For 13 crystals of space group C2/m that contain germanium, the longitudinal speed of sound, band gap and transverse speed of sound were calculated at the r2SCAN level using the unnamed code. The results are collected in the following table.

\begin{tabular}{lrrr}
\hline
crystal & longitudinal speed of sound (km/s) & band gap (eV) & transverse speed of sound (km/s) \\
\hline
GeSn2Te4 & 3.1 & 0.00 & 1.6 \\
GeSn2Te2Se2 & 3.4 & 0.00 & 1.7 \\
GeSn2Se4 & 3.6 & 0.00 & 1.8 \\
IrGe & 4.9 & 0.00 & 2.6 \\
GeSnSeS3 & 4.5 & 0.47 & 2.6 \\
Ca6Ge2SO & 5.3 & 0.93 & 2.9 \\
ReGe2 & 5.2 & 0.00 & 3.0 \\
Sr4GeSnO8 & 6.4 & 3.53 & 3.6 \\
GeSn3O8 & 7.3 & 1.76 & 4.0 \\
SiGe & 6.6 & 0.74 & 4.0 \\
Si3Ge & 7.5 & 0.68 & 4.6 \\
Ti3GeO8 & 9.3 & 1.86 & 5.2 \\
Si3GeO8 & 10.8 & 4.90 & 6.5 \\
\hline
\end{tabular}

A larger band gap mostly goes with a higher longitudinal speed of sound in this table. An exception: Sr4GeSnO8 has a larger band gap than Si3Ge (3.53 eV and 0.68 eV), but the longitudinal speed of sound of Sr4GeSnO8, 6.4 km/s, is lower than that of Si3Ge, 7.5 km/s. The mean band gap is 2.60 eV over the 5 crystals that contain oxygen and 0.24 eV over the rest.

Whether every crystal in the list can be made is not decided by such calculations. Some of them are purely hypothetical.